The table below lists the density of states near the Fermi level, change in volume per atom and distance to the site's neighbours of 9 point defects in crystals that contain nitrogen, calculated with PBE in VASP.

| crystal | crystal structure | defect | DOS within 0.4 eV of the Fermi level (states/eV per atom) | change in volume (%) | mean distance to neighbours (Å) |
|---|---|---|---|---|---|
| ZrTiVN3 | P-3m1 | 16.7% S | 0.656 | 8.50 | 2.6549 |
| Ga2PN | P3m1 | 25% S, −4.5% biaxial strain in the (0001) plane | 0.144 | 0.95 | 2.3564 |
| HfN | rock salt | C-doped, cell of 54 atoms | 0.273 | 0.31 | 2.2504 |
| TaWCN | Pmm2 | 12.5% Bi | 0.177 | 2.45 | 2.4197 |
| Ti3CN2 | P-3m1 | 12.5% P | 0.385 | 4.92 | 2.3157 |
| Cu4SnN4 | P-43m | S-doped, cell of 36 atoms | 0.725 | 2.56 | 2.3736 |
| ZrN | I4/mmm | 25% C, −3% biaxial strain in the (001) plane | 0.267 | 1.19 | 2.2520 |
| TiTaCN | P4/mmm | Sb-doped, cell of 32 atoms | 0.331 | 2.66 | 2.2356 |
| Zr4C3N | R-3m | 25% Hf | 0.172 | −1.05 | 2.3339 |

On the whole, density of states near the Fermi level increases along with change in volume per atom: where the change in volume per atom is larger, the density of states near the Fermi level is usually higher too. An exception is found for TaWCN with 12.5% Bi and C-doped HfN: TaWCN with 12.5% Bi has the larger change in volume per atom of the two (2.45 % against 0.31 %), yet its density of states near the Fermi level is lower (0.177 states/eV per atom against 0.273 states/eV per atom).